We ran SevenNet-0 calculations in SevenNet 0.13.0 on 17 crystals of space group Pmm2 that contain germanium, and the table shows the resulting mean nearest-neighbour distance and density. The mean atomic mass in the table was not calculated but simply worked out from each formula.

\begin{tabular}{lrrr}
\hline
crystal & mean nearest-neighbour distance (Å) & mean atomic mass (u) & density (g/cm³) \\
\hline
GeSn3O8 & 2.002 & 46 & 6.476 \\
Si5Ge3 & 2.393 & 45 & 3.457 \\
SiGeSnPb & 2.669 & 107 & 5.762 \\
ZrTiGe2O6 & 1.964 & 38 & 4.644 \\
ZrTiSiGe & 2.690 & 60 & 5.837 \\
NiIrSiGe & 2.474 & 88 & 10.616 \\
Si5Ge6Sn & 2.439 & 58 & 4.199 \\
CsLaAl2Ge2 & 2.822 & 79 & 4.778 \\
ZrSi4Ge4SnC2 & 2.208 & 53 & 4.617 \\
Si4Ge3Sn & 2.441 & 56 & 4.033 \\
SiGe & 2.400 & 50 & 3.829 \\
Zr2GeSnO8 & 2.031 & 42 & 6.083 \\
Si11Ge & 2.368 & 32 & 2.559 \\
ScTaGe2O6 & 1.939 & 47 & 5.665 \\
Zr2HfGeO8 & 2.034 & 47 & 6.891 \\
HfTiGe2O6 & 1.964 & 47 & 5.828 \\
ZrGeSn2O8 & 2.011 & 44 & 6.345 \\
\hline
\end{tabular}

CsLaAl2Ge2 shows the largest mean nearest-neighbour distance in this set, 2.822 Å, and ScTaGe2O6 the smallest, 1.939 Å. Crystals with a larger mean nearest-neighbour distance mostly have a higher mean atomic mass as well, although the trend is not strict. The tendency does not hold for Si11Ge and ScTaGe2O6. Although the mean nearest-neighbour distance of Si11Ge is larger (2.368 Å against 1.939 Å), its mean atomic mass is lower than that of ScTaGe2O6 (32 u against 47 u). SiGeSnPb and ZrTiSiGe match closely in mean nearest-neighbour distance (2.669 Å versus 2.690 Å) but are well apart in mean atomic mass, where SiGeSnPb has 107 u and ZrTiSiGe has 60 u.